The following table gives the mean nearest-neighbour distance and density of 8 crystals of space group Pmma that contain oxygen, as calculated in UPET 0.3.1 with PET-OMAD-S. No calculation was needed for the mean atomic mass, since it follows from the formula.

```
crystal    mean atomic mass (u)  mean nearest-neighbour distance (Å)  density (g/cm³)
SnSiO4                       35                                1.709              2.6
ZrSiO4                       31                                1.726              2.2
WMoO6                        47                                1.817              5.6
HfSnO4                       60                                1.967              4.9
LuScAl2O6                    37                                1.931              6.3
TiSiO4                       23                                1.679              1.9
Li2BiSbO4                    51                                2.152              6.5
HfSiO4                       45                                1.719              3.3
```

At the upper end of the mean nearest-neighbour distance values is Li2BiSbO4, with 2.152 Å. At the lower end is TiSiO4, with 1.679 Å. In most cases, a higher density goes together with a larger mean nearest-neighbour distance. Comparing SnSiO4 with ZrSiO4 shows an exception. The density of SnSiO4 is higher (2.6 g/cm³ against 2.2 g/cm³), while its mean nearest-neighbour distance is smaller (1.709 Å against 1.726 Å). The series TiSiO4 1.679 Å, ZrSiO4 1.726 Å, HfSiO4 1.719 Å replaces one element by the next one down its group. The mean nearest-neighbour distance does not change in a single direction along it.